This table gives calculated values of the surface energy and mean nearest-neighbour distance for 11 films with (11-20) faces. The calculations were carried out with PET-OMat-S in UPET.

| crystal | crystal structure | film | surface energy (J/m²) | mean nearest-neighbour distance (Å) |
|---|---|---|---|---|
| TaNbMo3(11-20) | R3m | 4.5 Å | 2.540 | 2.5570 |
| SiC(11-20) | R-3m | 7.7 Å | 2.529 | 1.6909 |
| FeNiPt(11-20) | P3m1 | 6.6 Å | 2.202 | 2.4613 |
| WSiC2(11-20) | P6_3mc | 4.7 Å | 1.975 | 1.8800 |
| MgHf(11-20) | WC type | 7.6 Å | 1.197 | 2.9478 |
| TiCrSb2(11-20) | P-3m1 | 6.1 Å | 1.145 | 2.6850 |
| AlSb(11-20) | wurtzite | 13.0 Å | 0.483 | 2.6776 |
| Mg2AsI(11-20) | P3m1 | 4.1 Å | 0.297 | 2.7487 |
| ZnCdTeSe(11-20) | R3m | 8.6 Å | 0.236 | 2.5452 |
| Zn2CdHgS4(11-20) | P3m1 | 10.0 Å | 0.228 | 2.3918 |
| Zn3Cd2TeS4(11-20) | R3m | 6.1 Å | 0.217 | 2.3919 |

The largest mean nearest-neighbour distance in the table belongs to MgHf(11-20) (2.9478 Å), while SiC(11-20) has the smallest (1.6909 Å). Sorting the crystals by mean nearest-neighbour distance reveals no consistent pattern in their surface energy.